Computed Young's modulus, elastic constant C33, mean nearest-neighbour distance and elastic constant C44: crystals of 5 elements

We calculated the Young's modulus, elastic constant C33, mean nearest-neighbour distance and elastic constant C44 for 7 crystals of 5 elements and collected the results in the table below. The method was PET-MAD-S 1.6, and the program was UPET.

| crystal | Young's modulus (GPa) | C33 (GPa) | mean nearest-neighbour distance (Å) | C44 (GPa) |
|---|---|---|---|---|
| Zr2Ti2NbWN6 (P3m1) | 244.25 | 338.1 | 2.18 | 164.8 |
| AlGa2In3AsN5 (P3m1) | 143.35 | 265.1 | 2.05 | 53.9 |
| Y2Nb2SeSN4 (P-6m2) | 138.89 | 246.2 | 2.21 | 58.0 |
| Y2ScAlGa4N8 (P3m1) | 96.21 | 289.1 | 1.99 | 9.0 |
| AlGaIn2Sb2As2 (P-4m2) | 70.04 | 78.1 | 2.61 | 35.3 |
| AlGa3In4Sb4As4 (R3m) | 69.46 | 101.5 | 2.55 | 24.2 |
| ZnCdHg4Te4S2 (P3m1) | 33.50 | 80.4 | 2.68 | 13.1 |

The highest Young's modulus in the table belonged to Zr2Ti2NbWN6, with 244.25 GPa, and the lowest to ZnCdHg4Te4S2, with 33.50 GPa. The Young's modulus and the elastic constant C33 tended to move together. Crystals whose Young's modulus was higher mostly had an elastic constant C33 that was higher.

Not all crystals followed this. Compared with Y2ScAlGa4N8, AlGa2In3AsN5 had a higher Young's modulus, 143.35 GPa against 96.21 GPa, and still a lower elastic constant C33, 265.1 GPa against 289.1 GPa. Averaged over the 4 crystals that contain nitrogen, the Young's modulus was 155.67 GPa. Averaged over the others, it was 57.67 GPa.

A calculation of this kind could not tell us whether all of these crystals can be made. Several of them exist only on paper.